The table below lists the density, volume per atom and formation energy of 9 crystals that contain antimony, as calculated with PBE+D3(BJ) in CP2K. No calculation is needed for the mean atomic mass, since it follows from the formula alone. The calculations say nothing about whether each of these crystals can be made, and a number of them exist only on paper.

| crystal | structure | density (g/cm³) | volume per atom (Å³) | mean atomic mass (u) | formation energy (eV/atom) |
|---|---|---|---|---|---|
| LaSb2 | Cmce | 7.0 | 30.11 | 127.5 | −0.902 |
| ZnAlCuSb2 | Pmmm | 6.3 | 21.15 | 79.9 | 0.257 |
| CaCd2Sb2 | P-3m1 | 6.0 | 28.16 | 101.7 | −0.445 |
| Ga2SbAsN2 | I-4m2 | 5.7 | 17.66 | 60.7 | 0.259 |
| Sb4Te3S3 | C2/m | 5.6 | 28.58 | 96.6 | −0.178 |
| CaCdSb | P-62m | 5.6 | 27.09 | 91.4 | −0.560 |
| AlIn4B3Sb4As4 | Imm2 | 5.5 | 24.55 | 81.6 | 0.242 |
| Ga4SbAs2P | I-42m | 5.1 | 23.73 | 72.7 | −0.280 |
| GaSb2As2P | Imm2 | 5.1 | 26.90 | 82.3 | 0.191 |

Of the crystals in the table, LaSb2 has the largest volume per atom, at 30.11 Å³, and Ga2SbAsN2 the smallest volume per atom, at 17.66 Å³. As a broad tendency, the crystals with a higher mean atomic mass are also the ones with a larger volume per atom, though not in every case.

One exception is ZnAlCuSb2 compared with Ga4SbAs2P. Although the mean atomic mass of ZnAlCuSb2 is higher, at 79.9 u against 72.7 u, its volume per atom of 21.15 Å³ is smaller than the 23.73 Å³ of Ga4SbAs2P. The 3 crystals that contain gallium have a mean volume per atom of 22.76 Å³, while the remaining crystals average 26.61 Å³.